For each of 12 films that contain titanium, the workflow calculated the surface energy and work function with PBE, using Quantum ESPRESSO. The results are collected in the following table.

| crystal | crystal structure | film | surface energy (J/m²) | work function (eV) |
|---|---|---|---|---|
| Hf3TiC2N2(110) | P4mm | 9.1 Å | 1.4 | 3.03 |
| HfTi3N4(010) | C2/m | 4.6 Å | 2.8 | 3.29 |
| Ti5Nb(010) | Cm | 8.5 Å | 1.9 | 3.42 |
| HfTiC(100) | Cmmm | 7.1 Å | 2.2 | 3.43 |
| HfTiN2(100) | P4/nmm | 6.3 Å | 2.6 | 3.44 |
| TiAl2Cu(100) | Imm2 | 8.2 Å | 1.4 | 3.75 |
| TiMo3CN(100) | Imm2 | 4.3 Å | 2.0 | 3.85 |
| HfTiSi4(110) | F222 | 8.5 Å | 2.1 | 4.11 |
| TiFeB2(100) | Pmn2_1 | 9.1 Å | 3.1 | 4.15 |
| TiNbP2(100) | Imm2 | 8.3 Å | 2.4 | 4.54 |
| TiSi2(010) | Fddd | 10.3 Å | 1.9 | 4.62 |
| TiVO4(010) | Pmn2_1 | 11.1 Å | 0.4 | 4.91 |

Looking at the surface energy column, TiFeB2(100) stands at the top with 3.1 J/m², whereas TiVO4(010), at 0.4 J/m², has the lowest surface energy of the table. The values for work function and surface energy appear unrelated in this table.